This table holds the formation energy, lattice parameter a and effective electron mass that I calculated for 6 crystals of space group Pmc2_1. The calculations were done with HSE06 in VASP.

```
crystal  formation energy (eV/atom)   a (Å)  electron mass (mₑ)
ZnAlNO                        -1.61  3.1488                 0.3
MgAlNO                        -2.08  3.1847                 0.3
AlCdNO                        -1.36  3.2217                 0.3
ZnBeS2                        -1.03  3.6020                 0.4
MgZnSe2                       -1.13  4.1143                 0.2
ZnBeTe2                       -0.53  4.1333                 0.3
```

- The highest formation energy in the table belongs to ZnBeTe2 (-0.53 eV/atom), the lowest to MgAlNO (-2.08 eV/atom).
- In most cases I see a larger lattice parameter a go along with a higher formation energy.
- An exception is ZnAlNO: its formation energy (-1.61 eV/atom) is higher than that of MgAlNO (-2.08 eV/atom), yet its lattice parameter a (3.1488 Å) is smaller than that of MgAlNO (3.1847 Å).
- For the 3 crystals that contain oxygen, the formation energy averages -1.68 eV/atom. For all other crystals in the table it averages -0.90 eV/atom.

Whether every crystal listed here can actually be made is not settled by calculations of this kind. Some are known only on paper.